For 8 crystals of space group P-6m2, the mean nearest-neighbour distance, density and lattice parameter c were calculated with r2SCAN+D3(BJ)+SOC in the unnamed code. The values are collected in the following table. The mean atomic mass requires no calculation, since it is determined by the formula alone. These calculations leave open whether every crystal listed can be made, and several exist only on paper.

| crystal | mean atomic mass (u) | mean nearest-neighbour distance (Å) | density (g/cm³) | c (Å) |
|---|---|---|---|---|
| HfMoN2 | 76 | 2.1842 | 11.78 | 5.583 |
| Ta7NbN8 | 92 | 2.1960 | 14.55 | 5.605 |
| ZrMoN2 | 54 | 2.1821 | 8.25 | 5.675 |
| AlBAsN | 32 | 1.8678 | 3.37 | 6.899 |
| AlBPN | 21 | 1.8177 | 2.33 | 6.875 |
| TiMoN2 | 43 | 2.1307 | 7.43 | 5.395 |
| AlBSbN | 43 | 1.9926 | 4.23 | 6.609 |
| TaNb7N8 | 59 | 2.1953 | 9.30 | 5.563 |

Of all entries, Ta7NbN8 shows the highest density and AlBPN the lowest, with values of 14.55 g/cm³ and 2.33 g/cm³. The density and the mean atomic mass tend to rise together: where the density is higher, the mean atomic mass is mostly higher too. The mean atomic mass in u, divided by the volume per atom in Å³ and multiplied by 1.6605, gives the density in g/cm³.